### Comparing formation energies in crystals of space group P3m1

The table below collects the formation energies for 15 crystals of space group P3m1, computed with PBE in GPAW. One column doesn't come from the calculations at all. The mean atomic mass follows directly from each formula.

\begin{tabular}{lrr}
\hline
crystal & mean atomic mass (u) & formation energy (eV/atom) \\
\hline
Rb2Al2BiSbO7 & 51.36 & -2.062 \\
MgSiN2 & 20.10 & -0.774 \\
MgGeSe2 & 63.72 & -0.667 \\
TiTaNb2C2 & 73.11 & -0.601 \\
Ga3SbAsP & 72.80 & -0.259 \\
AlIn2SbP2 & 73.39 & -0.227 \\
Co2Pd2Te2SeS & 87.12 & -0.159 \\
BaCaAl4Si2Pb2 & 75.59 & -0.156 \\
TiCdSb2 & 100.95 & 0.028 \\
Pd2RuMo3Si3 & 76.22 & 0.051 \\
YZr2Hf & 112.46 & 0.068 \\
GaB2Sb3 & 76.10 & 0.340 \\
Si4GeSn2C5 & 40.20 & 0.381 \\
Si3Ge2Sn3C4 & 52.81 & 0.447 \\
Ge7Sn2C3 & 65.16 & 0.627 \\
\hline
\end{tabular}

Nothing in the table has a formation energy above that of Ge7Sn2C3, 0.627 eV/atom, or below that of Rb2Al2BiSbO7, −2.062 eV/atom. Knowing the mean atomic mass of one of these crystals wouldn't let us guess its formation energy with any confidence. On average, the 3 crystals that contain tin come to a formation energy of 0.485 eV/atom, while the remaining crystals average −0.368 eV/atom.